### Shear modulus, bulk modulus and maximum zone-centre phonon frequency without LO shift of crystals of space group Pmc2_1

Below are 10 crystals of space group Pmc2_1. The shear modulus, bulk modulus and maximum zone-centre phonon frequency without LO shift shown for them are SevenNet-0 results from SevenNet 0.13.0.

```
crystal,shear modulus (GPa),bulk modulus (GPa),"max. phonon at Γ, no LO shift (cm⁻¹)"
YHfCoNi,21,110.98,207
YTiCoNi,20,109.45,236
Ni3PtGe4,31,133.02,239
PtRuSiGe,26,101.65,328
Ni4Si3Ge,37,156.19,357
TiRu2MoSi2,31,197.27,365
CoNi3Si2,50,178.92,376
ZrTiSi2,66,143.54,390
HfCo2MoSi2,58,223.32,394
HfVCo2Si2,58,207.80,424
```

In the table, HfVCo2Si2 has the highest maximum zone-centre phonon frequency without LO shift. That value is 424 cm⁻¹. At the other end sits YHfCoNi, with 207 cm⁻¹. The maximum zone-centre phonon frequency without LO shift and the shear modulus tend to move together. A higher maximum zone-centre phonon frequency without LO shift usually comes with a higher shear modulus. There can be exceptions.

HfVCo2Si2 and ZrTiSi2 break the pattern. The maximum zone-centre phonon frequency without LO shift of HfVCo2Si2 is higher: 424 cm⁻¹ against 390 cm⁻¹. But its shear modulus is lower: 58 GPa against 66 GPa. Look at the 7 crystals that contain silicon. On average their maximum zone-centre phonon frequency without LO shift is 376 cm⁻¹. For the rest it is 227 cm⁻¹.

Whether all of these crystals can be made is a separate question. Calculations like these do not answer it. Some of the crystals exist only on paper.